# Computed longitudinal speed of sound and Poisson's ratio for selected crystals that contain aluminium

In the table, 10 crystals that contain aluminium appear with their longitudinal speed of sound and Poisson's ratio. Each value was calculated with PBEsol in the unnamed code.

```
crystal             longitudinal speed of sound (km/s)  Poisson's ratio
TiAl4Mo (Amm2)                                     6.8           0.3085
Al4NiPt2Ru (Pmmm)                                  5.3           0.3540
Al7Sb2As2P3 (R3m)                                  5.9           0.2735
TiAl3 (Cu3Au type)                                 7.8           0.2272
AlW2 (Fmmm)                                        5.2           0.2989
Sc3AlN4 (R-3m)                                    10.0           0.2123
AlW3 (Pm-3n)                                       5.5           0.2618
BeAl2SiP4 (I-42m)                                  8.2           0.2493
Al3InSbAsP2 (Pmm2)                                 5.5           0.2797
AlIn4P5 (R3m)                                      5.1           0.2900
```

At one end of the range stood Al4NiPt2Ru, with a Poisson's ratio of 0.3540, the highest Poisson's ratio in the table. At the other end stood Sc3AlN4, with 0.2123. When the crystals were compared by longitudinal speed of sound and by Poisson's ratio, a higher longitudinal speed of sound was mostly matched by a lower Poisson's ratio. Comparing TiAl4Mo with AlW3 gave a counterexample. The longitudinal speed of sound of TiAl4Mo, 6.8 km/s, was higher than that of AlW3, 5.5 km/s, whereas its Poisson's ratio, 0.3085, was higher than the 0.2618 found for AlW3. We also recorded an exception for Al4NiPt2Ru against AlIn4P5. With longitudinal speed of sound values of 5.3 km/s and 5.1 km/s, Al4NiPt2Ru was the one with the higher longitudinal speed of sound, but its Poisson's ratio (0.3540) was higher than that of AlIn4P5 (0.2900).